**Calculated density of states near the Fermi level and substitution energy of boron-doped crystals that contain carbon**

Below are 10 boron-doped crystals that contain carbon with their density of states near the Fermi level and substitution energy. All values come from r2SCAN calculations run in VASP 6.6.1.

| crystal | crystal structure | defect | DOS within 0.4 eV of the Fermi level (states/eV per atom) | substitution energy (eV) |
|---|---|---|---|---|
| Ta2CN | Cmc2_1 | B-doped, cell of 32 atoms | 0.568 | 3.7 |
| LaC2 | I4/mmm | B-doped, cell of 24 atoms | 0.308 | 0.9 |
| Si7C | C2/m | B-doped, cell of 32 atoms | 0.097 | -0.7 |
| MoSi5C6 | Cm | B-doped, cell of 36 atoms | 0.202 | 0.4 |
| NbSi5C6 | P3m1 | B-doped, cell of 48 atoms | 0.204 | 2.0 |
| Hf2CN | C2/m | B-doped, cell of 32 atoms | 0.204 | 1.0 |
| Ti8CN3 | P-4m2 | B-doped, cell of 24 atoms | 0.565 | 3.8 |
| Hf3Nb2C5 | R-3m | B-doped, cell of 30 atoms | 0.257 | 0.6 |
| Hf2Ta3NbC6 | Pm | B-doped, cell of 24 atoms | 0.258 | 0.6 |
| Hf2TlC | P6_3/mmc | B-doped, cell of 32 atoms | 0.283 | 1.1 |

At the two ends of the substitution energy range are B-doped Ti8CN3, with 3.8 eV, and B-doped Si7C, with -0.7 eV. Crystals with a higher density of states near the Fermi level mostly have a higher substitution energy as well. B-doped LaC2 and B-doped NbSi5C6 break the pattern. B-doped LaC2 has the higher density of states near the Fermi level, 0.308 states/eV per atom to 0.204 states/eV per atom, but its substitution energy is lower, 0.9 eV to 2.0 eV. Among the 3 crystals that contain nitrogen, the substitution energy averages 2.8 eV. The other crystals average 0.7 eV. Only neutral defects are considered. Their energies assume atoms are exchanged with the pure elements.